# Point defects in crystals that contain sulfur and their maximum shift of a host atom and defect formation energy

The table holds 16 point defects in crystals that contain sulfur. It lists their maximum shift of a host atom and defect formation energy. UPET was used to compute these with PET-OMAD-S.

| crystal | crystal structure | defect | max. shift of a host atom (Å) | defect formation energy (eV) |
|---|---|---|---|---|
| Zr2CS | P6_3/mmc | S interstitial, cell of 33 atoms | 1.42 | 4.647 |
| Cd2SeS | R3m | S interstitial, cell of 29 atoms | 1.16 | 1.275 |
| Mg2ZnS3 | Immm | Zn interstitial, cell of 31 atoms | 1.11 | 2.125 |
| CuRh2S4 | spinel | S interstitial, cell of 29 atoms | 0.91 | 1.827 |
| Sn3SeS2 | P-3m1 | Se interstitial, cell of 25 atoms | 0.65 | 2.610 |
| Hf2SnS6 | – | S vacancy (next to 1 Hf and 2 Sn), sheet, cell of 26 atoms | 0.47 | 1.608 |
| NbS2 | – | S vacancy, sheet, cell of 35 atoms | 0.44 | 1.796 |
| CuAsS | Pnma | Cu-on-S antisite, cell of 24 atoms | 0.35 | 2.578 |
| Zn3Hg2S5 | R3m | Hg vacancy (site 1 of 2), cell of 29 atoms | 0.31 | 1.976 |
| LiTi2S4 | spinel | S-on-Li antisite, cell of 28 atoms | 0.22 | 3.626 |
| Zn6TeSeS4 | P3m1 | Zn vacancy (site 3 of 6), cell of 35 atoms | 0.19 | 2.955 |
| SnPbSeS | Pmm2 | Pb-on-Sn antisite, cell of 32 atoms | 0.17 | -0.201 |
| SnS2 | Fd-3m | H interstitial, cell of 25 atoms | 0.16 | 0.157 |
| Zn2SeS | P3m1 | S-on-Zn antisite (site 5 of 6), cell of 36 atoms | 0.14 | 3.638 |
| Pb6SeS5 | P2/m | S vacancy (site 3 of 3), cell of 23 atoms | 0.12 | 2.211 |
| CdPb2SeS2 | P3m1 | S-on-Se antisite, cell of 24 atoms | 0.08 | -0.048 |

- The S interstitial in Zr2CS has the highest defect formation energy in the table, at 4.647 eV. The Pb-on-Sn antisite in SnPbSeS has the lowest, at -0.201 eV.
- No clear link between the defect formation energy and the maximum shift of a host atom appears in this table.
- Among the crystals here, 3 contain lead. For these, the defect formation energy averages 0.654 eV. For all others it averages 2.371 eV.

Defects are taken as neutral. The reference for exchanged atoms is the pure elements.